Calculated gap between filled and empty levels, maximum shift of a host atom and defect formation energy of point defects in crystals that contain oxygen

Listed below are 9 point defects in crystals that contain oxygen, each with its gap between filled and empty levels, maximum shift of a host atom and defect formation energy as calculated with PBEsol in Quantum ESPRESSO 7.5.

| crystal | crystal structure | defect | gap between filled and empty levels (eV) | max. shift of a host atom (Å) | defect formation energy (eV) |
|---|---|---|---|---|---|
| La2SO2 | C2/m | S vacancy, +1.2% biaxial strain in the (10-10) plane, cell of 29 atoms | 0.289 | 0.023 | 4.91 |
| V2MnO6 | C2/m | O vacancy (site 3 of 3), cell of 26 atoms | 0.501 | 0.199 | 4.14 |
| CaCdO2 | P-4m2 | Li interstitial, cell of 33 atoms | 0.000 | 0.339 | -1.31 |
| Na3SbO3 | I-43m | Li interstitial, cell of 29 atoms | 0.096 | 0.372 | 0.83 |
| Al2Ga2GeO8 | Cm | O vacancy (site 4 of 8), cell of 25 atoms | 2.867 | 0.436 | 5.27 |
| Ga4GeO8 | C2/m | O vacancy (next to 4 Ga), cell of 25 atoms | 1.849 | 0.455 | 4.61 |
| Ta2O5 | Pbam | O vacancy (site 3 of 3), cell of 27 atoms | 0.937 | 0.480 | 6.36 |
| LaYAl2O6 | R32 | Al-on-La antisite, cell of 40 atoms | 4.246 | 0.490 | 4.59 |
| ZrTiPb2O6 | Pmm2 | Ti interstitial, cell of 31 atoms | 0.223 | 0.870 | 1.34 |

Of the crystals listed, the O vacancy in Ta2O5 has the highest defect formation energy, 6.36 eV, and the Li interstitial in CaCdO2 the lowest, -1.31 eV. As a rule, the defect formation energy tends to be higher where the gap between filled and empty levels is larger. An exception appears with the Al-on-La antisite in LaYAl2O6 and the O vacancy in Ta2O5. Although the Al-on-La antisite in LaYAl2O6 has the larger gap between filled and empty levels (4.246 eV against 0.937 eV), its defect formation energy of 4.59 eV is lower than the 6.36 eV of the O vacancy in Ta2O5. Only neutral defects are treated, and their energies are for atoms exchanged with the pure elements.